# Elastic constant C44 and elastic constant C12 across crystals of two elements

Below are calculated values of the elastic constant C44 and elastic constant C12 for 12 crystals of two elements. The method throughout was PET-MAD-S 1.6, run in UPET 0.3.1.

| crystal | structure | C44 (GPa) | C12 (GPa) |
|---|---|---|---|
| Si3P4 | P31c | 32.5 | 44.99 |
| SnPb3 | P-4m2 | 16.3 | 19.76 |
| MgTe | wurtzite | 11.6 | 27.36 |
| NbAl5 | P6_322 | 65.6 | 88.02 |
| TaCu | P4/nmm | 56.5 | 193.25 |
| RuGe | P2_13 | 91.7 | 123.51 |
| Na2O | Pn-3m | 12.4 | 35.18 |
| TiMo2 | I4/mmm | 63.3 | 95.72 |
| TiO2 | fluorite | 35.4 | 90.94 |
| SiC | P3m1 | 124.3 | 101.83 |
| MgO | wurtzite | 63.3 | 100.80 |
| AlSb | rock salt | 10.2 | 19.73 |

Elastic constant C44 runs from 10.2 GPa for AlSb up to 124.3 GPa for SiC. On the whole, crystals with a higher elastic constant C12 also have a higher elastic constant C44. The tendency is not without exceptions.

TaCu goes against this: its elastic constant C12 is higher than that of NbAl5 (193.25 GPa against 88.02 GPa), yet its elastic constant C44 is lower (56.5 GPa against 65.6 GPa). Elastic constant C12 hardly separates SiC from MgO (101.83 GPa and 100.80 GPa), whereas elastic constant C44 does so clearly (124.3 GPa and 63.3 GPa).